### Crystals of 5 elements: density and mean nearest-neighbour distance

For 7 crystals of 5 elements we computed the density and mean nearest-neighbour distance with PET-OMAD-S in UPET 0.3.1, and the results are collected in the table. We list the mean atomic mass as well, but it is fixed by the formula and not computed in these runs.

| crystal | structure | mean atomic mass (u) | density (g/cm³) | mean nearest-neighbour distance (Å) |
|---|---|---|---|---|
| K4Na4SiGe3As8 | C2 | 54.69 | 3.296 | 2.736 |
| Al5In3Sb4As2P2 | Cm | 73.64 | 4.542 | 2.516 |
| Ga2InSbAsP | Cm | 80.32 | 5.271 | 2.449 |
| ZrSi3GeSnN8 | R3m | 34.21 | 5.539 | 1.914 |
| AlGaInBiSb4 | Aem2 | 113.44 | 5.629 | 2.739 |
| NaLiTaNbO6 | R3 | 39.98 | 5.857 | 1.976 |
| Ga4Tl4TeSe2S5 | Pm | 96.39 | 6.516 | 2.548 |

- In the mean nearest-neighbour distance column the two ends are AlGaInBiSb4 and ZrSi3GeSnN8: AlGaInBiSb4 has the largest mean nearest-neighbour distance with 2.739 Å, and ZrSi3GeSnN8 the smallest mean nearest-neighbour distance with 1.914 Å.
- If you compare two crystals from the table, the one with the higher mean atomic mass usually also has the larger mean nearest-neighbour distance.
- An example that breaks the trend is Ga2InSbAsP, which has a higher mean atomic mass than K4Na4SiGe3As8 (80.32 u and 54.69 u) but a mean nearest-neighbour distance that is smaller (2.449 Å and 2.736 Å).